The table below lists the mean nearest-neighbour distance and effective hole mass of 9 crystals of three elements, all calculated at the r2SCAN level with the unnamed plane-wave code.

```
crystal  structure  mean nearest-neighbour distance (Å)  hole mass (mₑ)
ZnSnP2       I-42d                                2.415            0.18
CaSiAs2      I-42d                                2.494            0.32
Sc2AlN3       C2/m                                2.119            0.35
AgAuO         Cmme                                2.050            0.39
InAlN2        P3m1                                1.970            0.58
Ba3SiSe       P3m1                                3.297            0.74
LaScO3      I4/mcm                                2.150            0.81
In2TeS4       I4/m                                2.529            2.33
Ce3TiO8       C2/m                                2.188            2.49
```

No crystal in the table exceeds Ba3SiSe in mean nearest-neighbour distance (3.297 Å), and none falls below InAlN2 (1.970 Å). No evident connection between the effective hole mass and the mean nearest-neighbour distance emerges from these values.